Below are 9 crystals that contain palladium with their density of states near the Fermi level and volume per atom, all computed with r2SCAN using VASP 6.6.1.

| crystal | DOS within 0.2 eV of the Fermi level (states/eV per atom) | volume per atom (Å³) |
|---|---|---|
| PdPt (R-3m) | 1.77 | 15.110 |
| TiPd (P4/nmm) | 0.97 | 15.755 |
| MgPd3 (I4/mmm) | 0.82 | 15.212 |
| CoPdSn2 (P-3m1) | 0.54 | 18.380 |
| Mg6PdSb (Amm2) | 0.41 | 20.938 |
| HfCo2PdSi4 (Pm) | 0.39 | 13.604 |
| Ag3Pd (P-6m2) | 0.33 | 16.663 |
| AgAu3Pd2 (C2/m) | 0.31 | 16.595 |
| Ga3Pd7 (C2/m) | 0.28 | 14.698 |

No crystal in the table exceeds Mg6PdSb in volume per atom (20.938 Å³), and none falls below HfCo2PdSi4 (13.604 Å³). No consistent trend links volume per atom and density of states near the Fermi level in these data. For PdPt, the volume per atom is 15.110 Å³ and the density of states near the Fermi level is 1.77 states/eV per atom. For MgPd3, they are 15.212 Å³ and 0.82 states/eV per atom. The volumes per atom nearly agree, while the densities of states near the Fermi level do not.